### Crystals with the cubic perovskite structure: calculated band gap, lattice parameter a and density

Calculations with LDA in Quantum ESPRESSO yielded the band gap, lattice parameter a and density of 13 crystals with the cubic perovskite structure, which are listed below.

| crystal | band gap (eV) | a (Å) | density (g/cm³) |
|---|---|---|---|
| CsCaCl3 | 5.27 | 5.244 | 3.216 |
| CaTlCl3 | 3.76 | 5.174 | 4.207 |
| BaTiS3 | 0.00 | 4.718 | 4.450 |
| BaZrS3 | 0.28 | 4.939 | 4.477 |
| RbMnF3 | 2.35 | 4.121 | 4.683 |
| KNbO3 | 1.55 | 3.954 | 4.837 |
| KNbSe3 | 0.00 | 5.004 | 4.888 |
| LaAlSe3 | 0.00 | 4.839 | 5.904 |
| TiSnO3 | 0.96 | 3.864 | 6.178 |
| LiPbH3 | 0.00 | 3.690 | 7.180 |
| SrHfO3 | 3.76 | 4.070 | 7.738 |
| PbGeO3 | 0.00 | 3.805 | 9.880 |
| TaPbO3 | 0.00 | 4.009 | 11.239 |

Of all entries, CsCaCl3 shows the largest lattice parameter a, 5.244 Å, and LiPbH3 the smallest, 3.690 Å. The data indicate an inverse tendency: where the lattice parameter a is larger, the density is mostly lower. Not all crystals follow this pattern. The lattice parameter a is larger for KNbSe3 (5.004 Å) than for BaTiS3 (4.718 Å), whereas the density of KNbSe3 (4.888 g/cm³) is higher than that of BaTiS3 (4.450 g/cm³). Those 5 crystals that contain oxygen show a mean lattice parameter a of 3.940 Å, whereas the others show 4.716 Å. Despite a similar lattice parameter a, 4.070 Å for SrHfO3 and 4.009 Å for TaPbO3, the two crystals differ considerably in density: 7.738 g/cm³ and 11.239 g/cm³. Compared with measured band gaps, those obtained with LDA are generally too small.